### Calculated change in volume per atom and distance to the site's neighbours for bismuth-doped crystals

I ran PBEsol calculations in VASP 6.6.1 for 10 bismuth-doped crystals, and the table gives their change in volume per atom and distance to the site's neighbours.

| crystal | crystal structure | defect | change in volume (%) | mean distance to neighbours (Å) |
|---|---|---|---|---|
| PbSnS2 | P4/mmm | Bi-doped, cell of 32 atoms | -0.34 | 2.8531 |
| Pb2TeS | R-3m | Bi-doped, cell of 28 atoms | -0.09 | 3.1883 |
| GaAs | zinc blende | Bi-doped, cell of 32 atoms | 2.15 | 2.6501 |
| Ag2F | CdI2 type | Bi-doped, cell of 27 atoms | 3.11 | 2.5226 |
| ZnSiAs2 | I-42d | Bi-doped, cell of 32 atoms | 3.15 | 2.7400 |
| ZrHfTi2O8 | Imm2 | Bi-doped, cell of 36 atoms | 3.38 | 2.1926 |
| Mg3SeS2 | P3m1 | Bi-doped, cell of 24 atoms | 3.97 | 2.7868 |
| Ge3Sn3N8 | Imm2 | Bi-doped, cell of 28 atoms | 4.52 | 2.2185 |
| MnCr2O4 | spinel | Bi-doped, cell of 28 atoms | 4.74 | 2.1881 |
| Sn2TiO4 | P4_2/mbc | Bi-doped, cell of 28 atoms | 5.74 | 2.2862 |

Of the crystals in the table, Bi-doped Pb2TeS has the largest distance to the site's neighbours, at 3.1883 Å, and Bi-doped MnCr2O4 has the smallest distance to the site's neighbours, at 2.1881 Å. The distance to the site's neighbours and the change in volume per atom tend to move in opposite directions in this set. An exception to this is Bi-doped Mg3SeS2. Its distance to the site's neighbours (2.7868 Å) is larger than that of Bi-doped Ag2F (2.5226 Å), yet its change in volume per atom (3.97 %) is larger than the 3.11 % of Bi-doped Ag2F. I found a further exception in Bi-doped Sn2TiO4 and Bi-doped ZrHfTi2O8. The distance to the site's neighbours of Bi-doped Sn2TiO4 is larger (2.2862 Å versus 2.1926 Å for Bi-doped ZrHfTi2O8), but its change in volume per atom is larger than that of Bi-doped ZrHfTi2O8 (5.74 % versus 3.38 %). Averaged over the 3 crystals that contain sulfur, the distance to the site's neighbours is 2.9427 Å. For the rest it is 2.3997 Å.